Computed density of states near the Fermi level, band gap and maximum zone-centre phonon frequency without LO shift of selected crystals that contain zirconium

The table lists the density of states near the Fermi level, band gap and maximum zone-centre phonon frequency without LO shift of 15 crystals that contain zirconium, calculated with r2SCAN in the unnamed plane-wave code.

```
crystal           structure  DOS within 0.2 eV of the Fermi level (states/eV per atom)  band gap (eV)  max. phonon at Γ, no LO shift (cm⁻¹)
Zr3Ag                I4/mmm                                                        1.1           0.00                                 188.1
LiZr              CsCl type                                                        1.0           0.00                                 400.4
Zr2N              CdI2 type                                                        0.9           0.00                                 488.8
ZrMo2           cubic Laves                                                        0.5           0.00                                 323.4
ZrPdP2               P4/nmm                                                        0.5           0.00                                 338.0
ZrTi3N2                Amm2                                                        0.5           0.00                                 604.1
ZrSiN2               P4/mmm                                                        0.4           0.00                                 522.2
ZrVB2                P4/mmm                                                        0.4           0.00                                 715.0
Zr3HfN4                Cmmm                                                        0.3           0.00                                 508.4
ZrTiSi2              Pmn2_1                                                        0.3           0.00                                 430.7
Zr2TaSbN4             P-6m2                                                        0.3           0.00                                 663.9
Sr2ZrNbO6            P4/mmm                                                        0.2           0.00                                 720.7
ZrAlCN               P4/mmm                                                        0.2           0.00                                 619.4
Ba2ZrNbO6             Fm-3m                                                        0.2           0.00                                 745.5
ZrCdO3     cubic perovskite                                                        0.2           0.00                                 623.9
```

Crystals with a higher maximum zone-centre phonon frequency without LO shift mostly have a lower density of states near the Fermi level. Compared with ZrTiSi2, ZrTi3N2 has a higher maximum zone-centre phonon frequency without LO shift (604.1 cm⁻¹ against 430.7 cm⁻¹) but a higher density of states near the Fermi level (0.5 states/eV per atom against 0.3 states/eV per atom), which runs against the trend.